## Results for crystals that contain copper: formation energy, density and mean nearest-neighbour distance

The formation energy, density and mean nearest-neighbour distance of 11 crystals that contain copper are listed below. They were computed with VASP 6.6.1, using PBEsol. Unlike the other columns, the mean atomic mass comes from the formula alone.

| crystal | structure | formation energy (eV/atom) | density (g/cm³) | mean nearest-neighbour distance (Å) | mean atomic mass (u) |
|---|---|---|---|---|---|
| Cu2AuSn | F-43m | 0.0382 | 11.7 | 2.73 | 110.7 |
| Cu3Au3Sn2 | P-6m2 | −0.0171 | 12.8 | 2.72 | 127.4 |
| Cu4GeTe5 | R-3m | 0.0052 | 7.8 | 2.71 | 96.5 |
| KCuAs | P6_3/mmc | −0.1945 | 4.0 | 2.71 | 59.2 |
| HfCuSn | P6_3mc | −0.3348 | 11.2 | 2.67 | 120.2 |
| MgCu2Te3 | P3m1 | −0.2055 | 5.5 | 2.57 | 89.0 |
| TlCu2S2 | I4/mmm | −0.2862 | 7.2 | 2.51 | 79.1 |
| Al2NiCuPt | P3m1 | −0.5171 | 8.6 | 2.44 | 74.3 |
| CdCu2SnSe2S2 | Amm2 | −0.3844 | 5.4 | 2.37 | 72.5 |
| Al2CuAgO4 | P-6m2 | −2.1090 | 5.8 | 1.91 | 36.2 |
| CdCu2SnO4 | P-3m1 | −0.8224 | 6.1 | 1.90 | 52.8 |

In most cases, a higher formation energy goes with a larger mean nearest-neighbour distance. Compare Cu4GeTe5 with Cu3Au3Sn2. The formation energy is higher for Cu4GeTe5 (0.0052 eV/atom) than for Cu3Au3Sn2 (−0.0171 eV/atom). Still, the mean nearest-neighbour distance of Cu4GeTe5 is smaller, at 2.71 Å against 2.72 Å.